# Crystals of four elements: estimated Vickers hardnesses

13 crystals of four elements were calculated with PBE in VASP. The table gives their estimated Vickers hardnesses. The mean atomic mass is derived from the composition alone, not from the calculations.

```
crystal      structure  estimated Vickers hardness (GPa)  mean atomic mass (u)
In4Sb2AsP           Pm                               3.2                   101
In6Sb2AsP3        P31m                               3.6                    92
Al2GaInSb4          Cm                               3.9                    91
Al3Ga2InSb6       P31m                               4.0                    89
GaIn2As2P         Imm2                               4.6                    80
Al3InSb2P2        Pmm2                               4.9                    63
Al4Sb2AsP          R3m                               5.1                    57
Al2In2AsP3        Cmm2                               5.5                    56
Al3SbAsP          P3m1                               5.6                    51
Al3GaIn2P6        P31m                               6.1                    47
Ga4SbAsP2           Cm                               6.2                    67
AlGa2P2N            Cm                               8.9                    40
B6Sb3AsP2         P31m                              15.9                    47
```

Of all entries, B6Sb3AsP2 reaches the highest estimated Vickers hardness (15.9 GPa), while In4Sb2AsP has the lowest (3.2 GPa). As a rule, the entries with higher mean atomic masses show lower estimated Vickers hardnesses. Counterexample: Ga4SbAsP2, mean atomic mass 67 u, estimated Vickers hardness 6.2 GPa, against Al2In2AsP3, mean atomic mass 56 u, estimated Vickers hardness 5.5 GPa. The mean atomic mass is higher for Ga4SbAsP2, the estimated Vickers hardness higher. Mean estimated Vickers hardness: 4.5 GPa for the 8 entries that contain indium, 8.3 GPa for the rest.